Crystals that contain hydrogen, calculated band gaps

The following values of band gaps were calculated for 13 crystals that contain hydrogen with WC, using FLEUR MaX-R8.1. Prior to these calculations, the structures were relaxed with PBEsol. The mean atomic mass is derived from the formula of each crystal and is not a calculated quantity.

```
crystal,band gap (eV),mean atomic mass (u)
Cu2PdH2 (I4/mmm),0.000,47
ZrCuH6 (R-3m),0.000,20
BaCuH3 (cubic perovskite),0.000,41
SbTe3H (R-3),0.000,101
CsH (rock salt),2.127,67
RbMgH3 (cubic perovskite),2.178,23
Na2PdH4 (I4/mmm),2.185,22
RbH (rock salt),2.750,43
LiH (rock salt),2.823,4
KH (rock salt),3.302,20
NaH (rock salt),3.679,12
NaLi2H3 (P-3m1),3.697,7
Na4H3F (P4/mmm),3.850,14
```

Down one group of the periodic table, the series LiH 2.823 eV, NaH 3.679 eV, KH 3.302 eV, RbH 2.750 eV, CsH 2.127 eV shows no consistent direction in the band gap. Where the band gap is larger, the mean atomic mass is usually lower. RbH and ZrCuH6 run against this tendency: RbH has the larger band gap (2.750 eV against 0.000 eV), yet its mean atomic mass is higher (43 u against 20 u).